Calculated maximum atomic spin moment, distance to the site's neighbours and change in volume per atom for point defects in crystals that contain oxygen

The table below lists the maximum atomic spin moment, distance to the site's neighbours and change in volume per atom of 9 point defects in crystals that contain oxygen, calculated with PBE in CP2K.

| crystal | crystal structure | defect | max. spin moment of an atom (μB) | mean distance to neighbours (Å) | change in volume (%) |
|---|---|---|---|---|---|
| AlAgO2 | R-3m | Mg-doped, cell of 28 atoms | 0.071 | 2.08 | 1.35 |
| HfSiO4 | F-43m | B-doped, cell of 24 atoms | 0.221 | 1.47 | −3.63 |
| TiSi2O6 | C222 | 25% Sb | 0.406 | 2.03 | 10.02 |
| Y2TaNbO8 | C2 | 6.25% N | 0.774 | 1.98 | 0.58 |
| CsAlO2 | Fd-3m | N-doped, cell of 32 atoms | 0.882 | 1.86 | 0.99 |
| HfWO5 | Pmm2 | 5% N | 0.891 | 2.01 | 1.09 |
| GeO2 | P3_221 | 5.56% N | 0.964 | 1.86 | 0.42 |
| ZnCdSnO4 | Pmc2_1 | 12.5% N | 1.093 | 2.18 | 2.23 |
| ZnO | I4/mmm | 25% Fe, −0.8% biaxial strain in the (001) plane | 3.812 | 2.18 | 1.40 |

The largest change in volume per atom here is that of TiSi2O6 with 25% Sb, 10.02 %, and the smallest is found for B-doped HfSiO4, −3.63 %. There is a general tendency for the change in volume per atom to rise with the distance to the site's neighbours: a larger distance to the site's neighbours mostly goes with a larger change in volume per atom. ZnO with 25% Fe and TiSi2O6 with 25% Sb go against this tendency. The distance to the site's neighbours is larger for ZnO with 25% Fe (2.18 Å) than for TiSi2O6 with 25% Sb (2.03 Å), whereas the change in volume per atom of ZnO with 25% Fe, 1.40 %, is smaller than that of TiSi2O6 with 25% Sb, 10.02 %. A similar distance to the site's neighbours does not imply a similar change in volume per atom. For TiSi2O6 with 25% Sb and HfWO5 with 5% N the distances to the site's neighbours are 2.03 Å and 2.01 Å, whereas the changes in volume per atom are 10.02 % and 1.09 %.